**Calculated density and mean nearest-neighbour distance of crystals of space group P3m1 that contain arsenic**

Calculated values of density and mean nearest-neighbour distance for 14 crystals of space group P3m1 that contain arsenic follow. Method: SevenNet-l3i5. Program: SevenNet.

| crystal | density (g/cm³) | mean nearest-neighbour distance (Å) |
|---|---|---|
| B3BiAs2 | 6.73 | 2.1148 |
| In4AsN3 | 6.38 | 2.2475 |
| Al2In4As3N3 | 5.37 | 2.3113 |
| Ga5InSbAs5 | 5.16 | 2.5284 |
| In2AsP | 4.97 | 2.6089 |
| AlGa3Sb3As | 4.95 | 2.6102 |
| B3As2N | 4.89 | 1.8093 |
| Al2InAsN2 | 4.68 | 2.0670 |
| Ga2AsP | 4.60 | 2.4123 |
| AlGa2As3 | 4.55 | 2.4859 |
| Mg2CdAsP | 4.17 | 2.6681 |
| AlBAs2 | 4.13 | 2.2187 |
| Al2GaInAs2P2 | 3.97 | 2.4301 |
| Al2AsP | 3.01 | 2.4072 |

The density shows no clear dependence on the mean nearest-neighbour distance in these data.